Using UPET 0.3.1 with PET-MAD-S 1.6+D3(BJ), we calculated the density, bulk modulus, Poisson's ratio and Young's modulus of 14 crystals that contain hafnium. The results are tabulated here.

| crystal | structure | density (g/cm³) | bulk modulus (GPa) | Poisson's ratio | Young's modulus (GPa) |
|---|---|---|---|---|---|
| ZrHfBr4Cl4 | P2 | 4.054 | 11.96 | 0.24 | 18 |
| ZrHfCl8 | P2 | 3.370 | 12.35 | 0.24 | 20 |
| ZrHfBr7Cl | P1 | 4.535 | 12.46 | 0.25 | 19 |
| ZrHfBr8 | P2 | 4.697 | 12.51 | 0.24 | 19 |
| HfSnI8 | P2 | 5.464 | 12.76 | 0.24 | 20 |
| HfPI | P3m1 | 6.883 | 29.91 | 0.20 | 53 |
| ZrHf3Te3Se5 | Pm | 7.172 | 30.05 | 0.22 | 50 |
| ZrHf2Se4S2 | Cm | 6.274 | 33.56 | 0.24 | 53 |
| Hf2Se3S | P-3m1 | 7.100 | 34.51 | 0.23 | 56 |
| HfS2 | CdI2 type | 6.006 | 36.61 | 0.23 | 58 |
| HfSn3SeS7 | P3m1 | 4.986 | 36.61 | 0.26 | 53 |
| Zr3HfSi4S4 | I4mm | 5.752 | 128.96 | 0.22 | 215 |
| HfO2 | P4_2/nmc | 10.569 | 203.10 | 0.35 | 189 |
| HfSnO4 | P-42_1m | 8.165 | 218.73 | 0.29 | 272 |

A higher bulk modulus mostly goes with a higher Young's modulus, though not in every case. An exception is ZrHfBr8, whose bulk modulus of 12.51 GPa exceeds that of ZrHfCl8 (12.35 GPa), yet whose Young's modulus (19 GPa) is lower than that of ZrHfCl8 (20 GPa). Across the set, Young's modulus spans 18 GPa (ZrHfBr4Cl4) to 272 GPa (HfSnO4). Calculations of this kind do not show whether all of these crystals can be made, and some exist only on paper.